### Calculated minimum optical phonon frequency and maximum zone-centre phonon frequency without LO shift of crystals of three elements

The following table gathers calculated minimum optical phonon frequency and maximum zone-centre phonon frequency without LO shift for 18 crystals of three elements. The calculations were performed in VASP at the PBEsol level.

| crystal | structure | min. optical phonon at Γ (cm⁻¹) | max. phonon at Γ, no LO shift (cm⁻¹) |
|---|---|---|---|
| Nb2MoO8 | Cmm2 | -275.8 | 938.6 |
| Hf2TiO6 | Immm | -181.1 | 674.0 |
| SnPb3S4 | Pm-3m | -83.9 | 132.1 |
| ZrSiGe2 | Pmm2 | -82.1 | 350.6 |
| K2SnF6 | Fm-3m | -71.8 | 552.3 |
| K5LiSe3 | P-62m | 32.6 | 397.5 |
| NaInTe2 | R-3m | 58.8 | 161.9 |
| Cd2SeS | P-6m2 | 60.6 | 211.7 |
| Mg3ZnF8 | Pmmm | 66.5 | 515.5 |
| Mg5ZnS6 | C2/m | 81.7 | 380.1 |
| LaSc2N3 | P-3m1 | 83.3 | 576.8 |
| Lu2H2C | I-4m2 | 85.4 | 1648.7 |
| GaInTe2 | R-3m | 89.3 | 138.3 |
| Ga3AlN4 | R3m | 102.7 | 763.6 |
| Nb2CuAg | P4mm | 123.1 | 200.8 |
| NaScS2 | R-3m | 142.3 | 340.1 |
| AlNi2Mo | Heusler | 144.0 | 310.4 |
| RuSO | Pmn2_1 | 188.9 | 580.6 |

The minimum optical phonon frequency does not appear to follow the maximum zone-centre phonon frequency without LO shift in any consistent way here. Averaged over the 3 crystals that contain oxygen, the minimum optical phonon frequency is -89.3 cm⁻¹, compared with 55.5 cm⁻¹ for the others. Where a phonon frequency in the table is negative, it stands for an imaginary frequency. Such a frequency means that the crystal is not stable in the structure considered.